Results for crystals of space group P4mm that contain oxygen, density, volume per atom and band gap

I calculated the density, volume per atom and band gap of 11 crystals of space group P4mm that contain oxygen with SCAN in VASP. The results are in the table.

```
crystal    density (g/cm³)  volume per atom (Å³)  band gap (eV)
KNbO3                4.534                 13.19           1.91
CaHfO3               6.543                 13.53           4.34
HfSnO3               8.278                 13.85           1.65
CaTiO3               3.875                 11.65           2.53
BaTaNO2              8.470                 14.28           1.85
MgTiO3               3.257                 12.25           3.43
CaZrPb2O6            7.165                 14.87           1.24
SrTiO3               5.098                 11.95           2.25
SrTaNO2              7.739                 13.50           1.79
CaHfPb2O6            8.302                 14.58           1.28
HfGeO3               7.390                 13.44           1.68
```

Crystals with a larger volume per atom mostly have a higher density as well, though not without exceptions. Compare CaZrPb2O6 with HfSnO3: volume per atom 14.87 Å³ against 13.85 Å³, density 7.165 g/cm³ against 8.278 g/cm³. The volume per atom of CaZrPb2O6 is larger, and still its density is lower. CaHfO3 is another exception. Its volume per atom is larger than that of HfGeO3 (13.53 Å³ against 13.44 Å³), yet its density is lower (6.543 g/cm³ against 7.390 g/cm³). The density is mean atomic mass over volume per atom. In u and Å³, the factor 1.6605 turns this into g/cm³.

The calculations do not establish that all of these crystals can be made. A few of them exist only on paper.